C-axis Drude plasma energy and c-axis product of resistivity and mean free path of crystals of two elements

We calculated the c-axis Drude plasma energy and c-axis product of resistivity and mean free path of 9 crystals of two elements with WC, using SIESTA 5.4.2. The results are given in the table. Mean atomic masses are taken from the formulas, not from the calculations.

| crystal | structure | c-axis Drude plasma energy (eV) | c-axis product of resistivity and mean free path (×10⁻¹⁶ Ω m²) | mean atomic mass (u) |
|---|---|---|---|---|
| CaSi2 | CdI2 type | 2.62 | 49.39 | 32.08 |
| SrSi2 | CdI2 type | 2.70 | 45.70 | 47.93 |
| LiPt | WC type | 3.33 | 32.11 | 101.01 |
| Na2Li | P-3m1 | 5.75 | 14.33 | 17.64 |
| PdTe2 | CdI2 type | 5.48 | 13.12 | 120.54 |
| CuPt | WC type | 5.20 | 12.69 | 129.31 |
| AuPd | P4/mmm | 6.03 | 12.47 | 151.69 |
| LiAg | I4_1/amd | 7.91 | 8.29 | 57.41 |
| AlAg | P4/mmm | 8.49 | 8.22 | 67.43 |

The c-axis product of resistivity and mean free path tends to be smaller in crystals whose c-axis Drude plasma energy is higher. Na2Li and CuPt go against this tendency. The c-axis Drude plasma energy of Na2Li is higher (5.75 eV against 5.20 eV), yet its c-axis product of resistivity and mean free path is larger (14.33 ×10⁻¹⁶ Ω m² against 12.69 ×10⁻¹⁶ Ω m²). The c-axis product of resistivity and mean free path is largest for CaSi2 and smallest for AlAg.